### Table of change in volume per atom and distance to the site's neighbours: point defects in crystals that contain scandium

The change in volume per atom and distance to the site's neighbours below were calculated for 12 point defects in crystals that contain scandium with PET-OMat-S, using UPET.

| crystal | crystal structure | defect | change in volume (%) | mean distance to neighbours (Å) |
|---|---|---|---|---|
| Sc2GeTe4 | I-4m2 | Al-doped, cell of 35 atoms | −0.44 | 2.904 |
| Sc2S3 | C2/m | Br-doped, cell of 30 atoms | 0.33 | 2.817 |
| MgSc2Se4 | I4_1/amd | S-doped, cell of 28 atoms | −0.94 | 2.589 |
| Sc2O3 | C2/m | La-doped, cell of 30 atoms | 4.26 | 2.394 |
| Y2Sc5N7 | R-3m | 14.3% O | −0.45 | 2.382 |
| ScTiC2 | R-3m | 25% Hf | −0.25 | 2.293 |
| Sc2AlInO6 | R3 | Cd-doped, cell of 40 atoms | 3.70 | 2.290 |
| YSc2N3 | P-3m1 | Hf-doped, cell of 24 atoms | −0.24 | 2.254 |
| ScAl2BiO6 | R3 | Ge-doped, cell of 40 atoms | −1.09 | 2.192 |
| ScAl2Ga3N6 | P3m1 | 16.7% Sn | 2.30 | 2.101 |
| ScZnAlO4 | R3m | Cu-doped, −3% biaxial strain in the (0001) plane, cell of 28 atoms | 0.08 | 1.965 |
| ScAlGa2N4 | P-42m | Si-doped, cell of 32 atoms | −1.05 | 1.794 |

In this table, distance to the site's neighbours and change in volume per atom show no clear relation.